# Distance to the site's neighbours and substitution energy for a set of point defects in crystals that contain phosphorus

The table below lists the distance to the site's neighbours and substitution energy of 15 point defects in crystals that contain phosphorus. All values were calculated with LDA in VASP.

| crystal | crystal structure | defect | mean distance to neighbours (Å) | substitution energy (eV) |
|---|---|---|---|---|
| TaNbP2 | Imm2 | S-doped, +0.5% biaxial strain in the (010) plane, cell of 36 atoms | 2.5058 | -0.52 |
| Ga4AsP3 | P-4m2 | Al-doped, cell of 32 atoms | 2.3828 | -0.31 |
| Hf2Ru2AsP | P-6 | Si-doped, cell of 36 atoms | 2.6209 | -0.22 |
| AlGa4P5 | R3m | As-doped, cell of 30 atoms | 2.4089 | 0.32 |
| Al3Ga3Sb5P | P3m1 | Zn-doped, cell of 36 atoms | 2.5615 | 0.44 |
| LiZrSiP | P4/nmm | Zn-doped, cell of 32 atoms | 2.4807 | 0.84 |
| Mg2SnPCl3 | P4/mmm | Si-doped, cell of 28 atoms | 2.6771 | 0.91 |
| AlGa4As3P2 | R3m | Ge-doped, cell of 30 atoms | 2.3824 | 1.09 |
| Al5BP2N4 | P3m1 | Se-doped, cell of 48 atoms | 2.1182 | 1.31 |
| In6As5P | C222 | Si-doped, cell of 24 atoms | 2.5423 | 1.39 |
| Al2GaP3 | P3m1 | Cd-doped, cell of 24 atoms | 2.4836 | 1.55 |
| Ga3AsPN | P3m1 | Si-doped, cell of 24 atoms | 2.3117 | 1.57 |
| AlGaPN | P3m1 | Te-doped, −1% biaxial strain in the (0001) plane, cell of 32 atoms | 2.5559 | 2.16 |
| Al2PN | P3m1 | C-doped, cell of 36 atoms | 1.9915 | 3.09 |
| LiZnP | half-Heusler | Pb-doped, cell of 48 atoms | 2.6887 | 5.03 |

Of all entries, Pb-doped LiZnP shows the largest distance to the site's neighbours, at 2.6887 Å, while C-doped Al2PN shows the smallest distance to the site's neighbours, at 1.9915 Å. We find no clear connection between the distance to the site's neighbours and the substitution energy for these crystals. The mean distance to the site's neighbours is 2.2443 Å for the 4 crystals that contain nitrogen and 2.5213 Å for all other entries. Si-doped Mg2SnPCl3 and Pb-doped LiZnP have nearly the same distance to the site's neighbours (2.6771 Å and 2.6887 Å), but their substitution energy differs clearly: 0.91 eV for Si-doped Mg2SnPCl3 and 5.03 eV for Pb-doped LiZnP. Defect energies are for neutral defects, with atoms exchanged with the pure elements.